# On the minimum direct gap and surface energy of films that contain hydrogen

The table below lists the minimum direct gap and surface energy of 9 films that contain hydrogen, which I calculated with r2SCAN in the unnamed code.

```
crystal        crystal structure    film  minimum direct gap (eV)  surface energy (J/m²)
Li4HN(001)                I4_1/a  12.3 Å                      1.5                    0.9
InHO2(100)                Pmn2_1  11.7 Å                      2.2                    1.4
LaHS(100)                 P4/nmm   4.1 Å                      3.2                    0.8
NaHO(010)                 P2_1/m   6.7 Å                      3.4                    0.5
CdHClO(11-20)             P6_3mc   9.1 Å                      3.5                    0.5
Li2HCl(10-10)               R-3m   6.7 Å                      3.7                    0.4
NaH(110)               rock salt  10.2 Å                      4.2                    0.5
MgH2(001)                 rutile  13.5 Å                      4.6                    0.8
H4NF(10-10)               P6_3mc   3.8 Å                      6.6                    0.2
```

As a rough rule, the larger the minimum direct gap, the lower the surface energy, with some exceptions. Not every pair fits. For MgH2(001) and NaHO(010) the minimum direct gap is 4.6 eV and 3.4 eV, the surface energy 0.8 J/m² and 0.5 J/m², so MgH2(001) has the higher surface energy in spite of its larger minimum direct gap. If we sort the table by minimum direct gap, Li4HN(001) comes at one end with 1.5 eV and H4NF(10-10) at the other with 6.6 eV.